# Calculated net spin moment per atom and volume per atom of crystals of three elements

We calculate the net spin moment per atom and volume per atom of 10 crystals of three elements with PBE, using VASP 6.6.1, and collect the values in the table below. The column for mean atomic mass comes from the formula alone and not from the calculations.

| crystal | mean atomic mass (u) | net moment per atom (μB) | volume per atom (Å³) |
|---|---|---|---|
| K4VBi2 (Cmcm) | 89.33 | 0.00 | 42.81 |
| Hf9FeRe4 (P6_3/mmc) | 171.94 | 0.00 | 19.17 |
| SrIn3Ni3 (Pmmn) | 86.88 | 0.00 | 19.64 |
| V5Mn2B7 (Cmmm) | 31.45 | 0.00 | 9.94 |
| AlCoMo6 (Pm-3) | 82.70 | 0.08 | 14.94 |
| Zr3Mn2Ga6 (Pmmn) | 72.90 | 0.35 | 16.76 |
| NaVSe2 (R-3m) | 57.97 | 0.50 | 21.21 |
| Zn2FeSi (Heusler) | 53.67 | 0.50 | 13.90 |
| Fe10Bi4As (R-3m) | 97.95 | 1.69 | 18.10 |
| MnFe2Co (C2/m) | 56.39 | 2.06 | 11.41 |

The volume per atom is largest for K4VBi2, at 42.81 Å³, and smallest for V5Mn2B7, at 9.94 Å³. In most cases, a crystal with a higher mean atomic mass also has a larger volume per atom. Compared with NaVSe2, Fe10Bi4As has a higher mean atomic mass, 97.95 u against 57.97 u, but a volume per atom that is smaller, 18.10 Å³ against 21.21 Å³. Hf9FeRe4 and K4VBi2 form a further exception: Hf9FeRe4 has the higher mean atomic mass (171.94 u against 89.33 u), yet its volume per atom of 19.17 Å³ is smaller than the 42.81 Å³ of K4VBi2. Splitting the table, we find a mean volume per atom of 12.70 Å³ for the 3 crystals that contain manganese and of 21.40 Å³ for the rest.

PBE usually gives volumes slightly larger than measured, and so densities slightly too low.